Here are 14 films with (100) faces together with their electron affinity and band gap. These values are calculated, not measured: the method is HSE06@PBE, and the program is GPAW. Keep in mind that the geometries come from an earlier relaxation with PBE.

```
crystal          crystal structure    film  electron affinity (eV)  band gap (eV)
Sr2MgB2O6(100)                C2/m  12.0 Å                     0.9           4.82
GaAlN2(100)                 Pmn2_1   4.8 Å                     3.6           2.77
BaClF(100)                  P4/nmm   4.4 Å                     1.6           6.89
GaIn2N3(100)                Cmc2_1   5.2 Å                     4.6           1.10
AlGa2SbAs2(100)               Imm2   4.2 Å                     3.7           1.66
MgGeO3(100)                   C2/m  11.6 Å                     4.8           3.38
AlGa4P5(100)                  Imm2   5.8 Å                     4.8           1.15
Pb2SeS(100)                   Pmmn   8.6 Å                     3.3           1.86
ZrO2(100)                 P4_2/nmc   3.6 Å                     2.0           5.42
YTaO4(100)                   I-4m2   6.0 Å                     3.3           3.55
Si2CN4(100)                   Aea2   8.3 Å                     2.4           5.03
GaInN2(100)                 Pmn2_1   6.8 Å                     4.5           1.79
Si5Ge2C(100)                   I-4  13.2 Å                     4.3           0.87
LiP5(100)                   Pna2_1   5.2 Å                     3.6           1.33
```

The 5 crystals that contain gallium have a mean electron affinity of 4.2 eV. For the others, the mean is 2.9 eV. Comparing the columns, crystals with a larger electron affinity mostly have a smaller band gap. A departure from this is found for MgGeO3(100) and LiP5(100). Although the electron affinity of MgGeO3(100) is larger (4.8 eV versus 3.6 eV), its band gap is larger (3.38 eV versus 1.33 eV).